### Results for crystals that contain tin: Fermi velocity and density

For 8 crystals that contain tin, the Fermi velocity and density were calculated with r2SCAN+rVV10, using the unnamed plane-wave code, and the results are collected in the table.

\begin{tabular}{lrrr}
\hline
crystal & structure & mean Fermi velocity (×10⁵ m/s) & density (g/cm³) \\
\hline
AuPd2Sn & Heusler & 10.200 & 13.23 \\
AgPd2Sn & Heusler & 10.107 & 11.08 \\
Ag3Sn & I4/mmm & 9.735 & 9.93 \\
AuSn2 & R-3m & 10.554 & 9.76 \\
NiCu2Sn & Heusler & 8.018 & 9.48 \\
NbSnPbC & R3m & 6.843 & 7.94 \\
CdSnTe2 & P4mm & 5.355 & 6.16 \\
CuSnO2 & P4mm & 5.050 & 5.60 \\
\hline
\end{tabular}

- Crystals with a higher Fermi velocity tend to have a higher density as well.
- Compare AuSn2 with AgPd2Sn: although AuSn2 has the higher Fermi velocity, 10.554 ×10⁵ m/s as opposed to 10.107 ×10⁵ m/s, its density (9.76 g/cm³) is lower than that of AgPd2Sn (11.08 g/cm³).
- The highest density in this set belongs to AuPd2Sn (13.23 g/cm³) and the lowest to CuSnO2 (5.60 g/cm³).